# Table of formation energy, elastic constant C11, elastic constant C44 and Debye temperature for crystals of two elements

The table lists the formation energy, elastic constant C11, elastic constant C44 and Debye temperature of 12 crystals of two elements, which we calculate with MACE-MPA-0 in MACE 0.3.16.

```
crystal     structure  formation energy (eV/atom)  C11 (GPa)  C44 (GPa)  elastic Debye temperature (K)
GaPb2          I4/mmm                        0.05         52         13                          99.08
ThNi2          P6/mmm                       -0.43        134         12                         131.43
Th2Cu          I4/mcm                       -0.10         94         28                         157.19
Mg2Pt    antifluorite                       -0.63        105         19                         228.81
Cu2Ag3         P4/nmm                        0.03        122         50                         228.88
Nb3Cd           Pm-3n                        0.17        201         45                         303.40
GeO2           P3_221                       -1.79         63         32                         345.10
AlAs      zinc blende                       -0.49        115         49                         364.08
Al5Co          P4/mmm                       -0.19        162         31                         438.79
Al3Co            R-3m                       -0.17        141         42                         440.58
Ni2Si5         P4/mmm                       -0.13        164         52                         484.17
IrRu7           P-6m2                       -0.01        691        185                         547.64
```

The Debye temperature tends to rise with the elastic constant C44: where the elastic constant C44 is higher, the Debye temperature is mostly higher too. Cu2Ag3 and Al5Co go against this tendency. The elastic constant C44 of Cu2Ag3 is higher (50 GPa against 31 GPa), yet its Debye temperature is lower (228.88 K against 438.79 K). The 3 crystals that contain aluminium have a mean Debye temperature of 414.48 K, the others one of 280.63 K.